### Results for point defects in crystals that contain oxygen: maximum atomic spin moment and maximum gap near the Fermi level

The maximum atomic spin moment and maximum gap near the Fermi level shown here for 15 point defects in crystals that contain oxygen come from AM05 calculations run in VASP 6.6.1. For the structures, we relied on a prior relaxation with r2SCAN.

| crystal | crystal structure | defect | max. spin moment of an atom (μB) | max. gap near the Fermi level (eV) |
|---|---|---|---|---|
| NaTi2BiO6 | R3 | Sb-doped, cell of 40 atoms | 0.186 | 2.541 |
| Al2O3 | C2/m | Al vacancy (4-fold site), cell of 29 atoms | 0.639 | 4.504 |
| RhBO3 | R-3c | Pt-doped, cell of 40 atoms | 0.359 | 0.875 |
| Ge2SnO6 | C2/c | Bi-doped, cell of 36 atoms | 0.161 | 1.880 |
| Ga2O3 | R-3c | 4.17% N | 0.503 | 1.698 |
| ScTaO4 | P2/c | Zr-doped, cell of 24 atoms | 0.154 | 3.993 |
| GeSnO4 | Cmmm | Ge vacancy, cell of 23 atoms | 0.482 | 1.540 |
| Na2MoO4 | spinel | Mo vacancy, cell of 27 atoms | 1.217 | 1.864 |
| BaSr2Ti3O9 | P-3m1 | Ti vacancy (site 1 of 2), cell of 29 atoms | 0.544 | 1.318 |
| Li6PBrO5 | F-43m | P vacancy, cell of 51 atoms | 0.990 | 4.092 |
| Sr2SnO4 | Cmce | Bi-doped, cell of 28 atoms | 0.162 | 2.023 |
| BaSnP2O8 | C2/m | 25% Si | 0.422 | 3.835 |
| ZrO2 | P4_2/nmc | Ta-doped, cell of 24 atoms | 0.565 | 3.817 |
| InBiO3 | R3c | Ge-doped, cell of 40 atoms | 0.331 | 1.833 |
| MgZnO2 | Cm | Zn vacancy (site 1 of 4), cell of 31 atoms | 0.420 | 2.060 |

At 4.504 eV, the maximum gap near the Fermi level of the Al vacancy in Al2O3 is the largest maximum gap near the Fermi level here. The smallest maximum gap near the Fermi level is that of Pt-doped RhBO3, at 0.875 eV. There is no clear connection between the maximum atomic spin moment and the maximum gap near the Fermi level for these crystals.